For 11 films with (0001) faces I computed surface energy, density of states near the Fermi level and mean nearest-neighbour distance at the PBEsol level in VASP. The table gives the values.

| crystal | crystal structure | film | surface energy (J/m²) | DOS within 0.2 eV of the Fermi level (states/eV per atom) | mean nearest-neighbour distance (Å) |
|---|---|---|---|---|---|
| AgAu2(0001) | CdI2 type | 7.0 Å | 0.9 | 0.3 | 2.863 |
| Mg3Au(0001) | P6_3/mmc | 17.0 Å | 1.0 | 0.3 | 2.739 |
| NbGe2(0001) | P6_222 | 11.3 Å | 2.0 | 0.8 | 2.622 |
| Ti(0001) | P6/mmm | 15.8 Å | 2.7 | 1.2 | 2.666 |
| ReW3(0001) | R-3m | 4.5 Å | 3.8 | 1.2 | 2.494 |
| La(0001) | P6_3/mmc | 20.5 Å | 0.8 | 1.4 | 3.544 |
| Pd2Pt(0001) | P-3m1 | 13.5 Å | 1.8 | 2.0 | 2.739 |
| Ni(0001) | hcp | 14.1 Å | 2.2 | 2.0 | 2.436 |
| Lu(0001) | hcp | 8.0 Å | 1.3 | 2.1 | 3.301 |
| Y(0001) | hcp | 8.4 Å | 1.1 | 2.2 | 3.430 |
| Pd(0001) | P6_3/mmc | 6.8 Å | 1.7 | 2.4 | 2.733 |

Although the mean nearest-neighbour distance of Mg3Au(0001) (2.739 Å) is close to that of Pd(0001) (2.733 Å), their densities of states near the Fermi level differ clearly, at 0.3 states/eV per atom and 2.4 states/eV per atom. No clear connection between the mean nearest-neighbour distance and the density of states near the Fermi level shows up in these results.